Computed work function and density of states near the Fermi level in films with (001) faces that contain carbon

For 18 films with (001) faces that contain carbon, the work function and density of states near the Fermi level were calculated with PBE in VASP 6.6.1, and the results are collected in the table. All structures used here had previously been relaxed with PBEsol.

```
crystal       crystal structure                     film  work function (eV)  DOS within 0.2 eV of the Fermi level (states/eV per atom)
Zr3CN2(001)              I4/mmm                    6.9 Å               2.303                                                       0.25
La2C3I(001)                   –   13 Å, I at the surface               2.784                                                       0.31
WC(001)                    Cmcm                    4.5 Å               4.548                                                       0.70
Ta2NbC3(001)               Immm                    4.7 Å               4.174                                                       0.70
HfTi2C3(001)                  –  13 Å, Hf at the surface               4.017                                                       0.18
WMoC(001)                P2_1/c                   12.1 Å               4.218                                                       0.58
LaC2(001)                     –   13 Å, C at the surface               3.981                                                       0.33
NbC(001)              rock salt                    8.9 Å               3.556                                                       0.39
Ti3CN2(001)                Immm                   18.0 Å               2.906                                                       0.38
ZrHf2C3(001)               Immm                   19.6 Å               3.552                                                       0.27
Ti4VCN4(001)               Immm                    7.4 Å               3.239                                                       0.60
SnC(001)                   Pnnm                    7.1 Å               4.448                                                       0.27
TiC(001)                      –  13 Å, Ti at the surface               4.507                                                       0.14
Ti2CN(001)                 Pmmn                   18.1 Å               3.834                                                       0.33
Ti2NbC3(001)                  –  13 Å, Nb at the surface               3.515                                                       0.24
Hf3C2N(001)              I4/mmm                   13.7 Å               3.132                                                       0.16
ZrTi2C3(001)                  –  13 Å, Zr at the surface               3.562                                                       0.20
TaC(001)              rock salt                   13.3 Å               3.566                                                       0.28
```

In this table, the density of states near the Fermi level and the work function show no clear relation to each other.